Densities of states near the Fermi level across crystals of three elements

For this table we took 8 crystals of three elements and ran rSCAN calculations in GPAW to get their densities of states near the Fermi level. We did not relax the structures in these runs. That had been done beforehand with r2SCAN. The mean atomic mass was simply worked out from each formula and was not part of the calculated results.

```json
[
  {"crystal": "BaRh2As2", "structure": "I4/mmm", "mean atomic mass (u)": 99, "DOS within 0.2 eV of the Fermi level (states/eV per atom)": 0.67},
  {"crystal": "LaVO3", "structure": "R-3c", "mean atomic mass (u)": 48, "DOS within 0.2 eV of the Fermi level (states/eV per atom)": 0.56},
  {"crystal": "AlCu2Mo3", "structure": "P4/mmm", "mean atomic mass (u)": 74, "DOS within 0.2 eV of the Fermi level (states/eV per atom)": 0.56},
  {"crystal": "Al3Ni2Rh", "structure": "P4/mmm", "mean atomic mass (u)": 50, "DOS within 0.2 eV of the Fermi level (states/eV per atom)": 0.37},
  {"crystal": "Al3NiRu2", "structure": "P-3m1", "mean atomic mass (u)": 57, "DOS within 0.2 eV of the Fermi level (states/eV per atom)": 0.22},
  {"crystal": "TiReGe", "structure": "P-62m", "mean atomic mass (u)": 102, "DOS within 0.2 eV of the Fermi level (states/eV per atom)": 0.22},
  {"crystal": "W2Si3Ge", "structure": "Amm2", "mean atomic mass (u)": 87, "DOS within 0.2 eV of the Fermi level (states/eV per atom)": 0.08},
  {"crystal": "BeSiN2", "structure": "P-6m2", "mean atomic mass (u)": 16, "DOS within 0.2 eV of the Fermi level (states/eV per atom)": 0.07}
]
```

For density of states near the Fermi level, the range ran from 0.07 states/eV per atom for BeSiN2 up to 0.67 states/eV per atom for BaRh2As2. Here mean atomic mass did not follow density of states near the Fermi level in either direction in any clear way.